# Notes on Poisson's ratio and longitudinal speed of sound in crystals that contain manganese

Table of Poisson's ratio and longitudinal speed of sound, calculated with PET-OMat-S in UPET 0.3.1, covering 9 crystals that contain manganese.

| crystal | structure | Poisson's ratio | longitudinal speed of sound (km/s) |
|---|---|---|---|
| Mn2AlCo4Ge | P4/mmm | 0.293 | 6.705 |
| Mn2AlCo4Ge | P4/nmm | 0.292 | 6.630 |
| MnNi2Pt3 | P2/m | 0.289 | 4.407 |
| Mn2GaCo4Si | P4/mmm | 0.287 | 6.458 |
| MnFe4Co6Ni5 | Fmmm | 0.286 | 5.370 |
| CaLi3MnAs3 | R-3 | 0.285 | 4.402 |
| K5NaMnCl8 | Immm | 0.273 | 3.797 |
| MnWB2 | Amm2 | 0.253 | 6.596 |
| LaMnBiAs | I4/mmm | 0.234 | 3.765 |

Most crystals with a higher longitudinal speed of sound have a higher Poisson's ratio too, but the trend is not strict. Against the trend, MnWB2 has a Poisson's ratio of 0.253, lower than the 0.289 of MnNi2Pt3, even though its longitudinal speed of sound of 6.596 km/s is higher than the 4.407 km/s of MnNi2Pt3.